# Computed band gap and density for crystals that contain scandium

This table brings together 14 crystals that contain scandium and their band gap and density. The numbers come from RPBE calculations run in VASP.

| crystal | band gap (eV) | density (g/cm³) |
|---|---|---|
| Sc2SO2 (I4/mmm) | 1.76 | 3.466 |
| Sc5AlN6 (P2/m) | 0.25 | 4.112 |
| ScInN2 (P4/mmm) | 0.28 | 6.173 |
| LuScAl2O6 (I-42m) | 3.13 | 6.117 |
| Sc2CN (R-3m) | 0.00 | 3.853 |
| ScInN2 (R-3m) | 1.79 | 6.202 |
| ScInN2 (Pmmn) | 1.55 | 6.195 |
| ScAlN2 (Pmmn) | 0.95 | 4.043 |
| ScGaN2 (R-3m) | 1.50 | 5.438 |
| ScVSi2O8 (I-4m2) | 0.95 | 3.711 |
| ScAlN2 (P4/nmm) | 0.36 | 4.002 |
| ScGaN2 (P4/mmm) | 0.00 | 5.346 |
| Sc3HfN4 (Pm-3m) | 0.00 | 6.537 |
| ScTiN2 (Pmmn) | 0.00 | 4.698 |

Compare LuScAl2O6 with ScInN2 (Pmmn): the density is almost equal, 6.117 g/cm³ against 6.195 g/cm³, while the band gap is 3.13 eV against 1.55 eV. Knowing the density of a crystal here tells you little about its band gap.